The lattice parameter a, elastic constant C13 and Debye temperature shown below were computed for 8 crystals of space group P3m1 that contain platinum using r2SCAN in the unnamed plane-wave code.

| crystal | a (Å) | C13 (GPa) | elastic Debye temperature (K) |
|---|---|---|---|
| Al3CuPt | 4.2027 | 71.95 | 440.1 |
| TiAl2Pt | 2.8881 | 86.85 | 361.3 |
| Al2CuPt | 2.8424 | 99.09 | 315.3 |
| AlCuPt | 2.8164 | 121.89 | 313.3 |
| AlCuPt2 | 2.7808 | 126.35 | 314.0 |
| AgPt2Ru | 2.7481 | 143.80 | 272.9 |
| Pt2RhIr | 2.7378 | 201.68 | 305.3 |
| CuPtIrRu | 2.7063 | 170.86 | 346.1 |

The lattice parameter a and the elastic constant C13 broadly move in opposite directions: where the lattice parameter a is larger, the elastic constant C13 is usually lower. Among the departures from this tendency is Pt2RhIr. Its lattice parameter a of 2.7378 Å exceeds the 2.7063 Å of CuPtIrRu, whereas its elastic constant C13 (201.68 GPa) is higher than the 170.86 GPa found for CuPtIrRu. At one end of the range stands Al3CuPt, with a lattice parameter a of 4.2027 Å, and at the other CuPtIrRu, with 2.7063 Å.